Minimum direct gaps across crystals of space group P3m1

Below are minimum direct gaps of 16 crystals of space group P3m1. None of the values is measured. They were computed in VASP with PBE0. Before these calculations, each structure was relaxed with LDA. The mean atomic mass column needs no calculation. The formula alone fixes it.

| crystal | minimum direct gap (eV) | mean atomic mass (u) |
|---|---|---|
| ZnHgSe2 | 1.1 | 106 |
| LaYO3 | 6.7 | 55 |
| Zn3TeS2 | 2.1 | 65 |
| ScInN2 | 3.0 | 47 |
| Mg3TeS2 | 2.9 | 44 |
| Cd2SeS | 2.5 | 84 |
| ZnCdSeS | 2.5 | 72 |
| Zn2SeS | 3.5 | 60 |
| Ga3AsP2 | 3.0 | 58 |
| ZnHgS2 | 1.5 | 83 |
| InBN2 | 2.2 | 38 |
| La3YO6 | 6.2 | 60 |
| Al3AsP2 | 4.0 | 36 |
| YAlO3 | 5.7 | 33 |
| In3AsP2 | 1.9 | 80 |
| GaInAs2 | 1.5 | 84 |

For minimum direct gap, LaYO3 leads with 6.7 eV. ZnHgSe2 comes last with 1.1 eV. Sorting by mean atomic mass roughly reverses the order by minimum direct gap. The crystals with a higher mean atomic mass mostly show a smaller minimum direct gap. Compare Zn2SeS with InBN2. The mean atomic mass of Zn2SeS is higher, at 60 u against 38 u. The minimum direct gap of Zn2SeS is larger, at 3.5 eV against 2.2 eV. This breaks the trend. The tendency also breaks for La3YO6 and Mg3TeS2. La3YO6 leads in mean atomic mass with 60 u to 44 u. Its minimum direct gap of 6.2 eV is nonetheless larger than the 2.9 eV found for Mg3TeS2.